The following table collects the calculated formation energy, density and volume per atom of 7 crystals that contain silicon. The calculations were carried out in the unnamed code at the PBE level. The mean atomic mass given in the table is not a result of the calculations but follows directly from the chemical formula.

| crystal | structure | formation energy (eV/atom) | density (g/cm³) | volume per atom (Å³) | mean atomic mass (u) |
|---|---|---|---|---|---|
| SiGeO4 | P2_1/c | -2.066 | 5.1 | 8.9 | 27.45 |
| SiGe3 | R3m | 0.017 | 4.5 | 22.9 | 61.49 |
| Mg4Si3SnN8 | P3m1 | -0.653 | 3.6 | 11.8 | 25.77 |
| SiGeSnN4 | P2_1/m | -0.172 | 4.9 | 13.3 | 39.35 |
| HfTiSi4 | C2/m | -0.549 | 6.1 | 15.4 | 56.45 |
| HfSi4Ge2SnO16 | C2 | -2.335 | 3.3 | 16.9 | 33.78 |
| Ni3PdSi4 | Pmc2_1 | -0.492 | 6.3 | 13.0 | 49.35 |

A higher mean atomic mass goes, as a rule, with a higher formation energy. An exception is HfTiSi4 compared with SiGeSnN4. Although HfTiSi4 has the higher mean atomic mass, 56.45 u against 39.35 u, its formation energy of -0.549 eV/atom is lower than the -0.172 eV/atom of SiGeSnN4. Of all crystals listed, SiGe3 has the highest formation energy (0.017 eV/atom) and HfSi4Ge2SnO16 the lowest (-2.335 eV/atom).

The densities obtained with PBE are usually slightly too low, since the volumes it gives are slightly larger than measured.